Calculations with r2SCAN in GPAW provided the mean nearest-neighbour distance, Fermi velocity and density of states near the Fermi level of 12 crystals of space group Pmmm, which are listed in the table below. The mean atomic mass follows from the chemical formula, so it does not depend on the calculations.

| crystal | mean nearest-neighbour distance (Å) | mean Fermi velocity (×10⁵ m/s) | DOS within 0.2 eV of the Fermi level (states/eV per atom) | mean atomic mass (u) |
|---|---|---|---|---|
| Ta2SiGe | 2.61 | 8.5 | 0.4 | 116 |
| TaW2Mo | 2.76 | 7.7 | 0.4 | 161 |
| InCuAgIr | 2.74 | 7.3 | 0.3 | 120 |
| ZrTaSiGe | 2.67 | 6.3 | 0.5 | 93 |
| ZrWSi2 | 2.63 | 5.9 | 0.5 | 83 |
| NbAlCuRu | 2.63 | 5.5 | 0.4 | 71 |
| FeCoPdPt | 2.65 | 5.4 | 0.5 | 104 |
| ZrTiSi2 | 2.71 | 4.9 | 0.5 | 49 |
| TiTaW2 | 2.76 | 4.6 | 1.2 | 149 |
| AlNiAgPt | 2.64 | 4.2 | 0.3 | 97 |
| TiVSi2 | 2.55 | 4.1 | 0.6 | 39 |
| CoPdPtW | 2.70 | 2.8 | 1.1 | 136 |

The table shows a tendency for the mean nearest-neighbour distance to be larger in crystals whose mean atomic mass is higher. One counterexample is Ta2SiGe, whose mean atomic mass of 116 u is higher than that of ZrTiSi2 (49 u). Its mean nearest-neighbour distance of 2.61 Å is nevertheless smaller than the 2.71 Å found for ZrTiSi2.